Crystals of space group Cmmm: calculated density of states near the Fermi level, mean nearest-neighbour distance, net spin moment per atom and density

The density of states near the Fermi level, mean nearest-neighbour distance, net spin moment per atom and density of 9 crystals of space group Cmmm were calculated with PBE, using GPAW 26.7.0, and are collected in the table.

```
crystal  DOS within 0.2 eV of the Fermi level (states/eV per atom)  mean nearest-neighbour distance (Å)  net moment per atom (μB)  density (g/cm³)
Co3Rh                                                          1.3                                 2.56                     1.449             9.68
MnMo                                                           1.0                                 2.58                     0.695             9.14
Fe7Pd                                                          0.9                                 2.46                     2.148             8.41
VWO4                                                           0.4                                 1.97                     0.352             7.60
TaCrSe4                                                        0.4                                 2.51                     0.467             6.72
TaVSe4                                                         0.7                                 2.52                     0.290             6.63
ZrV                                                            1.7                                 2.79                     0.498             6.49
VGeO4                                                          0.5                                 1.92                     0.164             5.20
NbVS4                                                          0.7                                 2.38                     0.181             3.92
```

Across the table, density of states near the Fermi level and mean nearest-neighbour distance tend to increase together: crystals with a higher density of states near the Fermi level mostly have a larger mean nearest-neighbour distance. Comparing NbVS4 with TaCrSe4 gives a counterexample. The density of states near the Fermi level of NbVS4 (0.7 states/eV per atom) exceeds that of TaCrSe4 (0.4 states/eV per atom), while the mean nearest-neighbour distance of NbVS4 (2.38 Å) is smaller than that of TaCrSe4 (2.51 Å). Calculated volumes at the PBE level are usually slightly larger than measured, and the densities are accordingly slightly too low.